### Crystals of space group P-3m1: calculated volume per atom and density

For 11 crystals of space group P-3m1, we calculated the volume per atom and density with PBE, using the unnamed plane-wave code. The results are collected in the table below. The column for the mean atomic mass is derived from the formula rather than from the calculations.

```
crystal   volume per atom (Å³)  mean atomic mass (u)  density (g/cm³)
TaSi                     17.10                 104.5             10.1
W2Se3                    23.94                 120.9              8.4
AlIn5N6                  12.25                  57.1              7.7
SnPb5Se6                 29.71                 135.7              7.6
Zr2C3                    11.61                  43.7              6.2
NbPdSe4                  24.86                  85.9              5.7
Zr2B3                    13.20                  43.0              5.4
Sn3SeS2                  25.88                  83.2              5.3
Mg3CdTe4                 27.32                  87.0              5.3
CrAl5N6                   8.56                  22.6              4.4
Mg2O                     13.82                  21.5              2.6
```

- In general, the mean atomic mass is higher where the volume per atom is larger, with some exceptions.
- Sn3SeS2 runs against this trend. Its volume per atom is larger than that of TaSi (25.88 Å³ against 17.10 Å³), yet its mean atomic mass is lower (83.2 u against 104.5 u).
- A further exception is found for Mg2O and Zr2C3: Mg2O has the larger volume per atom (13.82 Å³ against 11.61 Å³), yet its mean atomic mass of 21.5 u is lower than the value of 43.7 u for Zr2C3.
- The volume per atom ranges from 8.56 Å³ for CrAl5N6 to 29.71 Å³ for SnPb5Se6.
- Averaged over the 4 crystals that contain selenium, the volume per atom is 26.10 Å³. For the remaining crystals, the average is 14.84 Å³.